## Crystals with the rutile structure: mean nearest-neighbour distance, band gap and lattice parameter c

For 8 crystals with the rutile structure, the following table gives the mean nearest-neighbour distance, band gap and lattice parameter c as calculated with SCAN+rVV10 in VASP.

| crystal | mean nearest-neighbour distance (Å) | band gap (eV) | c (Å) |
|---|---|---|---|
| PbO2 | 2.157 | 0.0 | 3.4141 |
| WO2 | 1.961 | 0.0 | 2.6659 |
| IrO2 | 1.954 | 0.0 | 3.1642 |
| TiO2 | 1.948 | 2.2 | 2.9565 |
| RuO2 | 1.928 | 0.0 | 3.1131 |
| Te2C | 1.907 | 1.2 | 5.9826 |
| Se2C | 1.692 | 2.4 | 5.7801 |
| CS2 | 1.543 | 3.1 | 5.7855 |

In most cases, a crystal with a larger mean nearest-neighbour distance has a smaller band gap. An exception is TiO2: its mean nearest-neighbour distance of 1.948 Å is larger than that of RuO2 (1.928 Å), while its band gap of 2.2 eV is larger than that of RuO2 (0.0 eV). TiO2 and RuO2 have nearly the same mean nearest-neighbour distance, 1.948 Å and 1.928 Å, but their band gap differs clearly: 2.2 eV against 0.0 eV. PbO2 has the largest mean nearest-neighbour distance in the table, 2.157 Å, and CS2 has the smallest, 1.543 Å.